## Effective hole mass and effective electron mass, calculated for crystals of three elements

For each of 10 crystals of three elements, the table gives the effective hole mass and effective electron mass as calculated with r2SCAN in VASP.

```
crystal,hole mass (mₑ),electron mass (mₑ)
In3As2P (I-4m2),0.071,0.03
Zn3SeS2 (P3m1),0.415,0.18
Ga5In3N8 (P3m1),0.456,0.11
IrHS2 (R3m),0.956,0.49
NaCuI2 (R-3m),1.169,0.41
Ti3SiC4 (P-43m),1.317,0.78
HfTi3O8 (P-42m),1.571,2.27
K4CdAs2 (R-3m),2.046,0.26
HfWO5 (Pm),2.197,0.74
Sc2Si2O7 (C2/m),3.062,1.96
```

Where the effective electron mass is larger, the effective hole mass is mostly larger too. For IrHS2 and K4CdAs2 the order is different: IrHS2 has the larger effective electron mass (0.49 mₑ versus 0.26 mₑ), while its effective hole mass (0.956 mₑ) is smaller than that of K4CdAs2 (2.046 mₑ). Crystals that contain oxygen (3 in the table) average 1.66 mₑ in effective electron mass, and the rest 0.32 mₑ.